Calculated values: band gaps of crystals that contain oxygen

Calculations with G0W0@r2SCAN, performed in VASP, provide the band gaps of the 10 crystals that contain oxygen shown below. Before these calculations, all structures had been relaxed using PBEsol. The chemical formula fixes the mean atomic mass, so this quantity requires no calculation.

| crystal | structure | band gap (eV) | mean atomic mass (u) |
|---|---|---|---|
| NaO | P6_3/mmc | 5.159 | 19.49 |
| TiSi3O8 | Cmmm | 4.212 | 21.68 |
| Y2O3 | P-3m1 | 6.028 | 45.16 |
| ZrWMoO8 | Cm | 4.637 | 45.36 |
| LaAl2BiO6 | P-3m1 | 3.461 | 49.78 |
| SbO2 | C2/c | 3.963 | 51.25 |
| Ba2HfTiO6 | Fm-3m | 4.165 | 59.70 |
| Ba2TiPbO6 | Fm-3m | 2.750 | 62.57 |
| AlGa2Au3O6 | C2/m | 1.271 | 71.11 |
| BiO2 | C2/c | 2.247 | 80.33 |

In most cases, a crystal with a larger band gap than another has the lower mean atomic mass of the two. Against this tendency, the mean atomic mass of Ba2HfTiO6 is higher than that of LaAl2BiO6, 59.70 u as opposed to 49.78 u, even though Ba2HfTiO6 has the larger band gap of the two (4.165 eV as opposed to 3.461 eV). The largest band gap belongs to Y2O3 (6.028 eV), the smallest to AlGa2Au3O6 (1.271 eV).